## Calculated distance to the site's neighbours and change in volume per atom for point defects in crystals that contain palladium

We calculated distance to the site's neighbours and change in volume per atom for 8 point defects in crystals that contain palladium. All values come from PET-OMAD-S calculations carried out in UPET.

| crystal | crystal structure | defect | mean distance to neighbours (Å) | change in volume (%) |
|---|---|---|---|---|
| Ag2Au2PdSb | P-4m2 | 25% Cd | 2.834 | 0.99 |
| Ti2Pd3 | Cmcm | 16.7% Ag | 2.839 | 1.94 |
| TiPd2 | I4/mmm | Zr-doped, cell of 27 atoms | 2.904 | 1.45 |
| CuPdP | P-62m | 16.7% S | 2.522 | 0.47 |
| ZrPdSn | half-Heusler | In-doped, cell of 24 atoms | 2.747 | 0.11 |
| SrPd2As2 | I4/mmm | Ge-doped, cell of 25 atoms | 2.490 | −0.15 |
| V3Pd | Pm-3n | 4.17% Mo | 2.779 | 0.60 |
| PdSe2 | Pa-3 | Co-doped, cell of 24 atoms | 2.389 | −2.67 |

On the whole, distance to the site's neighbours and change in volume per atom rise together in this table: where the distance to the site's neighbours is larger, the change in volume per atom is mostly larger too. A departure from this pattern is seen for Zr-doped TiPd2 and Ti2Pd3 with 16.7% Ag. Their distances to the site's neighbours are 2.904 Å and 2.839 Å, so Zr-doped TiPd2 has the larger distance to the site's neighbours, but the changes in volume per atom are 1.45 % and 1.94 %, so the change in volume per atom of Zr-doped TiPd2 is smaller.